The following table reports calculated change in volume per atom and maximum atomic spin moment for 12 point defects in crystals that contain cobalt, obtained with PBEsol in Quantum ESPRESSO 7.5.

| crystal | crystal structure | defect | change in volume (%) | max. spin moment of an atom (μB) |
|---|---|---|---|---|
| Fe7Co | Im-3m | Ru-doped, cell of 32 atoms | 0.977 | 2.43 |
| MnCoPd3Pt3 | P-4m2 | 16.7% Cu | −1.307 | 3.74 |
| Al2Co3Ir3 | P-6m2 | 11.1% Ni | −0.032 | 1.33 |
| La2MnCoSi2 | P-4m2 | Ca-doped, cell of 24 atoms | −0.700 | 0.34 |
| CoCO3 | R-3c | 25% B | −0.081 | 2.64 |
| Mn2Co3Au3 | P-4m2 | 16.7% Ni | −0.117 | 3.60 |
| FeCoB2 | Pmn2_1 | 12.5% Al | 0.600 | 1.01 |
| CoNiSi | half-Heusler | Mn-doped, cell of 24 atoms | −0.356 | 1.16 |
| YCo2 | cubic Laves | 6.25% Sr | 0.558 | 1.20 |
| Co2NiCu | Pmm2 | 25% Pt | 2.664 | 1.77 |
| Al4CoNiRu2 | R-3m | Mn-doped, cell of 32 atoms | −0.730 | 0.00 |
| FeCoNiPd | Pmmm | 25% Au | 3.830 | 2.91 |

We find no evident connection between the change in volume per atom and the maximum atomic spin moment for this set of crystals. The 3 crystals that contain iron have a mean change in volume per atom of 1.802 %, compared with −0.011 % for the remaining crystals. The largest change in volume per atom in the table belongs to FeCoNiPd with 25% Au (3.830 %) and the smallest change in volume per atom to MnCoPd3Pt3 with 16.7% Cu (−1.307 %).